### Table of band gap and mean nearest-neighbour distance for crystals that contain potassium

The table lists the band gap and mean nearest-neighbour distance of 10 crystals that contain potassium, calculated with PBE+D3(BJ) in GPAW 26.7.0. The mean atomic mass is not a calculated result but follows directly from the chemical formula.

| crystal | band gap (eV) | mean atomic mass (u) | mean nearest-neighbour distance (Å) |
|---|---|---|---|
| KBi2 (cubic Laves) | 0.000 | 152 | 3.54 |
| K2Pb3C3O9F2 (P6_3/mmc) | 3.374 | 48 | 1.72 |
| KP2 (cubic Laves) | 0.000 | 34 | 2.89 |
| K2CaH2Cl2 (P4/mmm) | 3.501 | 27 | 2.61 |
| K3Sb (P6_3/mmc) | 0.499 | 60 | 3.49 |
| KZn2 (cubic Laves) | 0.000 | 57 | 3.07 |
| K2CaH2I2 (P4/mmm) | 3.480 | 53 | 2.78 |
| KPb2 (cubic Laves) | 0.000 | 151 | 3.52 |
| KF (rock salt) | 6.193 | 29 | 2.67 |
| K2Na3CuSb2 (R3m) | 0.824 | 57 | 2.96 |

A tendency is seen for the mean atomic mass to be higher where the mean nearest-neighbour distance is larger. Against this tendency, the mean atomic mass of KF (29 u) is lower than that of K2Pb3C3O9F2 (48 u), even though the mean nearest-neighbour distance of KF (2.67 Å) is larger than that of K2Pb3C3O9F2 (1.72 Å). Among the listed crystals, the mean nearest-neighbour distance of KBi2 is largest and that of K2Pb3C3O9F2 is smallest, with 3.54 Å and 1.72 Å respectively. A similar mean nearest-neighbour distance does not imply a similar mean atomic mass, as seen for K3Sb (3.49 Å, 60 u) and KPb2 (3.52 Å, 151 u).